Covered here: 16 crystals of space group P-43m, each with its shear modulus, mean nearest-neighbour distance and elastic constant C11 as calculated by r2SCAN in the unnamed plane-wave code.

<table>
<tr><th>crystal</th><th>shear modulus (GPa)</th><th>mean nearest-neighbour distance (Å)</th><th>C11 (GPa)</th></tr>
<tr><td>Na3CuBr4</td><td>3.09</td><td>2.6069</td><td>22.71</td></tr>
<tr><td>Zn3Sb2P4</td><td>5.11</td><td>2.5595</td><td>80.00</td></tr>
<tr><td>Li3VS4</td><td>6.69</td><td>2.2646</td><td>33.27</td></tr>
<tr><td>ZnCd3Se4</td><td>17.92</td><td>2.5412</td><td>68.66</td></tr>
<tr><td>Mg3ZnSe4</td><td>19.75</td><td>2.5129</td><td>68.48</td></tr>
<tr><td>Ge3As4</td><td>35.62</td><td>2.4722</td><td>91.43</td></tr>
<tr><td>Ga4Sb3As</td><td>36.77</td><td>2.5606</td><td>91.94</td></tr>
<tr><td>SiGe4Sn3</td><td>40.67</td><td>2.5232</td><td>99.20</td></tr>
<tr><td>Al4SbAs3</td><td>41.06</td><td>2.4993</td><td>107.29</td></tr>
<tr><td>In4PN3</td><td>44.76</td><td>2.2390</td><td>150.08</td></tr>
<tr><td>Si3As4</td><td>46.67</td><td>2.3974</td><td>111.04</td></tr>
<tr><td>GeSn4C3</td><td>63.58</td><td>2.2833</td><td>162.80</td></tr>
<tr><td>Si5Ge3</td><td>65.01</td><td>2.3784</td><td>153.65</td></tr>
<tr><td>Si7C</td><td>81.70</td><td>2.1307</td><td>197.13</td></tr>
<tr><td>Al4PN3</td><td>96.35</td><td>1.9916</td><td>243.50</td></tr>
<tr><td>Si3SnC4</td><td>159.71</td><td>1.9398</td><td>349.95</td></tr>
</table>

Crystals with a larger mean nearest-neighbour distance mostly have a lower shear modulus, though there are exceptions. Consider SiGe4Sn3 and Li3VS4. Although the mean nearest-neighbour distance of SiGe4Sn3 is larger (2.5232 Å against 2.2646 Å), its shear modulus is higher: 40.67 GPa against 6.69 GPa. Among all entries, Na3CuBr4 shows the largest mean nearest-neighbour distance (2.6069 Å) and Si3SnC4 the smallest (1.9398 Å).